Crystals of three elements: band gaps

GPAW 26.7.0 calculations at the GLLB-SC level gave the band gaps of the 11 crystals of three elements listed here. Crystal structures come from a prior relaxation with r2SCAN. No calculation enters the mean atomic mass, which follows from the formula.

| crystal | structure | band gap (eV) | mean atomic mass (u) |
|---|---|---|---|
| AlInP2 | Pmn2_1 | 2.6 | 50.9 |
| Zn3WN4 | Pmn2_1 | 4.1 | 54.5 |
| ScAlN2 | Pca2_1 | 3.6 | 25.0 |
| SrCN2 | R-3m | 6.4 | 31.9 |
| AlIn3As4 | P-43m | 0.8 | 83.9 |
| B2SbAs | Cm | 0.9 | 54.6 |
| ZnSiSb2 | I-42d | 1.0 | 84.2 |
| Ga2TeSe2 | I4_1md | 2.9 | 85.0 |
| MgHCl | P6_3/mmc | 6.7 | 20.3 |
| Ga3BN4 | P-43m | 4.0 | 34.5 |
| RbBrO3 | R3m | 6.1 | 42.7 |

The band gap is largest for MgHCl (6.7 eV) and smallest for AlIn3As4 (0.8 eV). As a rule, a higher mean atomic mass goes with a smaller band gap in this table. Ga2TeSe2 runs against this: its mean atomic mass is higher than that of B2SbAs (85.0 u against 54.6 u), but its band gap is larger (2.9 eV against 0.9 eV). Another pair runs against the tendency: RbBrO3 has the higher mean atomic mass (42.7 u, against 25.0 u for ScAlN2) but the larger band gap (6.1 eV, against 3.6 eV). Zn3WN4 (54.5 u) and B2SbAs (54.6 u) nearly match in mean atomic mass. In band gap they differ clearly, 4.1 eV against 0.9 eV.